Below are 16 crystals that contain strontium, each with its Debye temperature, formation energy and Young's modulus as calculated with PET-MAD-S 1.6 in UPET.

| crystal | structure | elastic Debye temperature (K) | formation energy (eV/atom) | Young's modulus (GPa) |
|---|---|---|---|---|
| SrLa | WC type | 137.8 | 0.128 | 23.4 |
| Sr2Al3Ge3PbH3 | R3 | 309.2 | −0.340 | 75.6 |
| BaSr3F8 | Pm-3m | 358.0 | −4.250 | 88.8 |
| Cs2SrPbF6 | Fm-3m | 229.8 | −3.210 | 49.8 |
| SrPdP | P6_3/mmc | 289.4 | −1.125 | 87.9 |
| Sr6BiSbN2 | Fm-3m | 288.9 | −1.128 | 89.1 |
| Sr2ZnPt | R3m | 173.7 | −0.657 | 40.0 |
| BaSr2Pt3Sb3 | R32 | 174.4 | −1.081 | 56.3 |
| Sr4H7F | P-43m | 409.6 | −1.098 | 75.4 |
| Sr2HfSe4 | I4/mmm | 234.3 | −1.880 | 66.3 |
| SrZnSi3 | I4mm | 324.6 | −0.180 | 73.6 |
| SrSn2 | P4_332 | 102.8 | −0.433 | 14.6 |
| BaSrGe6 | Fm-3m | 260.8 | −0.019 | 74.7 |
| BaSrBi | I4/mmm | 169.8 | −0.950 | 44.2 |
| Sr2Ag2PbAs | P-6m2 | 203.9 | −0.662 | 59.5 |
| SrCl2 | fluorite | 240.4 | −2.879 | 39.6 |

A higher Debye temperature tends to go with a higher Young's modulus in this table. Sr4H7F departs from this tendency: its Debye temperature is higher than that of Sr6BiSbN2 (409.6 K against 288.9 K), yet its Young's modulus is lower (75.4 GPa against 89.1 GPa). Among the 3 crystals that contain fluorine, the mean Debye temperature is 332.5 K, against 223.8 K for all other entries.